Calculations with PBE+U in GPAW were carried out for 9 crystals of four elements. The resulting minimum direct gaps are summarized in the table. The calculations were carried out on structures that had already been relaxed with PBE. The mean atomic mass listed in the table is obtained from the formula alone, not from the calculations. Whether all of these crystals can be made is not shown by calculations of this kind, and several exist only on paper.

| crystal | structure | mean atomic mass (u) | minimum direct gap (eV) |
|---|---|---|---|
| K3Cr2AgO8 | P-3m1 | 33 | 2.580 |
| KSbP2O8 | R-3 | 29 | 3.138 |
| NbAlSn2O6 | P4/mmm | 45 | 0.575 |
| K2TaNbO6 | R3m | 45 | 2.276 |
| Cs2BiSbO4 | C2 | 83 | 2.308 |
| ScGaCu2O4 | P2/m | 38 | 1.750 |
| La2ZnNiO6 | R-3 | 50 | 1.427 |
| Rb3K3Cu2O2 | P-4m2 | 53 | 0.291 |
| ScAlCu2O4 | P2/m | 33 | 2.474 |

In most cases, the minimum direct gap is smaller where the mean atomic mass is higher. One deviation is seen for Cs2BiSbO4 compared with NbAlSn2O6: the mean atomic mass is higher for Cs2BiSbO4 (83 u) than for NbAlSn2O6 (45 u), whereas the minimum direct gap of Cs2BiSbO4 (2.308 eV) is larger than that of NbAlSn2O6 (0.575 eV).